This table holds 15 crystals that contain gallium. Its columns give the Young's modulus, formation energy and longitudinal speed of sound. All values came from PBE calculations in Quantum ESPRESSO 7.5.

```
crystal,Young's modulus (GPa),formation energy (eV/atom),longitudinal speed of sound (km/s)
Al5GaN6 (R3),291.8,-1.23,9.703
Sc2AlGaN4 (R3m),317.5,-1.22,8.791
Sc2GaN3 (P-3m1),266.4,-1.26,8.149
GaBP2 (P-4m2),195.8,-0.20,7.654
ZnGa2O4 (spinel),199.6,-1.75,6.686
ScGa2InO6 (R3),182.1,-2.14,6.625
Sc2GaInO6 (P-3m1),113.7,-2.46,6.536
AlGa2In3N6 (P31m),183.6,-0.26,6.289
Al4Ga2SbAs4P (C222),96.7,-0.39,5.363
AlGaF6 (R-3),102.4,-3.05,5.333
Al2Ga2Sb2AsP (Pm),82.9,-0.26,4.800
GaAs (zinc blende),100.0,-0.35,4.788
AlGa2SbAs2 (I-4m2),88.5,-0.30,4.728
GaF3 (R-3c),91.8,-2.59,4.705
Al2GaInSb4 (P-4m2),65.5,-0.15,4.087
```

Al5GaN6 had the highest longitudinal speed of sound in the table, 9.703 km/s. Al2GaInSb4 had the lowest, 4.087 km/s. A higher longitudinal speed of sound generally went with a higher Young's modulus. This was a tendency, not a strict rule. The tendency failed for Al2Ga2Sb2AsP and GaF3. Al2Ga2Sb2AsP had a higher longitudinal speed of sound (4.800 km/s against 4.705 km/s). But its Young's modulus of 82.9 GPa was lower than the 91.8 GPa of GaF3. The 4 crystals that contain nitrogen had a mean longitudinal speed of sound of 8.233 km/s. The others averaged 5.573 km/s.